Crystals that contain copper: bulk modulus, volume per atom, Debye temperature and Poisson's ratio

This table holds bulk modulus, volume per atom, Debye temperature and Poisson's ratio for 11 crystals that contain copper, all calculated in SevenNet at the SevenNet-l3i5 level.

```
crystal,bulk modulus (GPa),volume per atom (Å³),elastic Debye temperature (K),Poisson's ratio
AlGaCu2O4 (P2/m),158.12,10.763,505.97,0.33
Al2Co2Cu (I4/mmm),162.78,12.388,414.62,0.36
CoNiCuPd (Pmm2),180.86,12.238,359.35,0.35
BaSrLa2Cu2B2O10 (P4),101.90,13.085,356.12,0.34
Al8Ni5Cu2Ir (Cmmm),156.52,12.573,312.63,0.40
Cu2Ir2W3Mo (Pm),268.95,14.692,273.36,0.39
Cu3Ag2 (R-3m),114.70,14.448,249.98,0.38
Y4InCu3 (Im-3m),67.56,22.905,239.14,0.34
YInCu2 (Heusler),84.51,18.364,238.07,0.36
Cu2AgAuSn4 (P3m1),67.81,21.575,160.96,0.39
CuAg5Sn2 (Pmm2),83.18,18.736,144.13,0.43
```

As a rule, the bulk modulus is lower in crystals whose volume per atom is larger. Cu2Ir2W3Mo and AlGaCu2O4 go against this tendency. Cu2Ir2W3Mo has the larger volume per atom (14.692 Å³ against 10.763 Å³), yet its bulk modulus is higher: 268.95 GPa against 158.12 GPa. For the 3 crystals that contain silver, the mean bulk modulus comes to 88.56 GPa. The other crystals give 147.65 GPa.